### Table of density and elastic constant C11 for crystals that contain sulfur

Listed below are 18 crystals that contain sulfur with their density and elastic constant C11, all calculated with MACE-MPA-0 using MACE 0.3.16.

| crystal | density (g/cm³) | C11 (GPa) |
|---|---|---|
| Na2Li2SO (R-3m) | 1.766 | 23 |
| Cd4Hg2Te5S (P3m1) | 5.967 | 55 |
| Mg4TeSe2S (I-42m) | 3.107 | 61 |
| BaCa2PbS (P4/mmm) | 4.210 | 61 |
| Y2SbTe2S (P-3m1) | 5.872 | 64 |
| Mg3HgSeS3 (P3m1) | 3.692 | 76 |
| Pt4TeS7 (R3m) | 7.203 | 80 |
| GaInS3 (R3c) | 4.479 | 97 |
| V2HgS4 (spinel) | 5.065 | 99 |
| CdHgS2 (P4/mmm) | 7.284 | 103 |
| Ge7Se5S2 (R-3m) | 5.223 | 106 |
| Zr2HfS6 (I4/mmm) | 5.010 | 120 |
| TaNbS8 (P422) | 4.597 | 120 |
| Mg3FeS8 (R-3) | 3.013 | 126 |
| ZnBe3Se2S2 (P3m1) | 3.701 | 136 |
| AlGa3S6 (R3) | 3.837 | 141 |
| Ce2CuS4 (I4/mmm) | 5.373 | 149 |
| Al2In2S3O3 (R3) | 4.860 | 159 |

The density ranges from 1.766 g/cm³ for Na2Li2SO to 7.284 g/cm³ for CdHgS2. The table shows no clear relation between the elastic constant C11 and the density. The 3 crystals that contain magnesium have a mean density of 3.271 g/cm³. The others have a mean density of 4.963 g/cm³.